### Computed values for crystals that contain hydrogen: mean nearest-neighbour distance, Poisson's ratio, transverse speed of sound and longitudinal speed of sound

The table lists the mean nearest-neighbour distance, Poisson's ratio, transverse speed of sound and longitudinal speed of sound of 6 crystals that contain hydrogen. The values were calculated with SevenNet-0+D3(BJ) in SevenNet 0.13.0.

```
crystal                    mean nearest-neighbour distance (Å)  Poisson's ratio  transverse speed of sound (km/s)  longitudinal speed of sound (km/s)
BaLiH3 (cubic perovskite)                               2.1372             0.21                              2.82                                 4.7
NaPH4O5 (P2_1/m)                                        1.2735             0.30                              2.81                                 5.3
Na2AsPH8O10 (Pm)                                        1.2888             0.31                              2.56                                 4.8
SrCa2Ga3Ge3H3 (R3)                                      2.1008             0.35                              1.90                                 4.0
Sr2CaGa3Ge3H3 (R3)                                      2.1157             0.35                              1.80                                 3.7
NaMgHI2 (P2/m)                                          2.5936             0.31                              1.76                                 3.4
```

The mean nearest-neighbour distance of NaMgHI2 is 2.5936 Å. This is the largest value in the table. The mean nearest-neighbour distance of NaPH4O5 is the smallest, at 1.2735 Å. Crystals with a larger mean nearest-neighbour distance mostly have a lower longitudinal speed of sound. The tendency does not hold for BaLiH3 and SrCa2Ga3Ge3H3. The mean nearest-neighbour distance of BaLiH3 is larger: 2.1372 Å against 2.1008 Å. But its longitudinal speed of sound is higher: 4.7 km/s against 4.0 km/s. BaLiH3 and Sr2CaGa3Ge3H3 have nearly the same mean nearest-neighbour distance, 2.1372 Å and 2.1157 Å. Their longitudinal speed of sound differs clearly, at 4.7 km/s and 3.7 km/s.